Calculated ionisation energy and minimum direct gap for films with (110) faces

The table lists ionisation energy and minimum direct gap for 20 films with (110) faces, calculated with PBE0@PBE in GPAW. Before these runs, all structures were relaxed using r2SCAN.

```
crystal        crystal structure             film  ionisation energy (eV)  minimum direct gap (eV)
LaSO(110)                   Cmce            8.1 Å                    4.75                    3.875
SrSe(110)              rock salt            8.8 Å                    5.21                    3.474
SnC(110)             zinc blende  5.3 Å, H-capped                    5.51                    4.010
Si3Sn(110)                  C2/m  7.7 Å, H-capped                    5.65                    3.597
MgTe(110)              rock salt            8.4 Å                    5.69                    2.270
SiC(110)             zinc blende  9.2 Å, H-capped                    6.04                    3.619
MgO(110)               rock salt            6.0 Å                    6.45                    4.369
Al2InN3(110)              Cmc2_1            9.8 Å                    6.61                    3.505
RbBr(110)              rock salt           12.4 Å                    6.71                    5.583
GaN(110)             zinc blende            9.5 Å                    6.93                    3.493
KCl(110)               CsCl type           15.9 Å                    6.96                    6.287
AlN(110)             zinc blende           15.5 Å                    6.97                    4.952
ZnS(110)             zinc blende            7.6 Å                    7.28                    4.373
Li3ICl2(110)              I4/mmm           11.0 Å                    7.44                    6.602
Na3BrCl2(110)             I4/mmm            8.6 Å                    7.85                    6.706
BN(110)              zinc blende            7.7 Å                    7.86                    5.364
Cs2PtF6(110)               Fm-3m           12.7 Å                    8.49                    5.384
SiO2(110)                  I-42d            5.3 Å                    9.14                    6.809
HfSnO4(110)               I4_1md            9.7 Å                    9.46                    4.898
SiGeO4(110)               C222_1           15.0 Å                   10.00                    7.088
```

The ionisation energy ranges from 4.75 eV for LaSO(110) to 10.00 eV for SiGeO4(110). Crystals with a larger minimum direct gap mostly have a higher ionisation energy. SnC(110) and GaN(110) run against this: SnC(110) has the larger minimum direct gap (4.010 eV against 3.493 eV), yet its ionisation energy is lower, 5.51 eV against 6.93 eV. AlN(110) and HfSnO4(110) have nearly the same minimum direct gap (4.952 eV and 4.898 eV), but their ionisation energy differs clearly: 6.97 eV against 9.46 eV.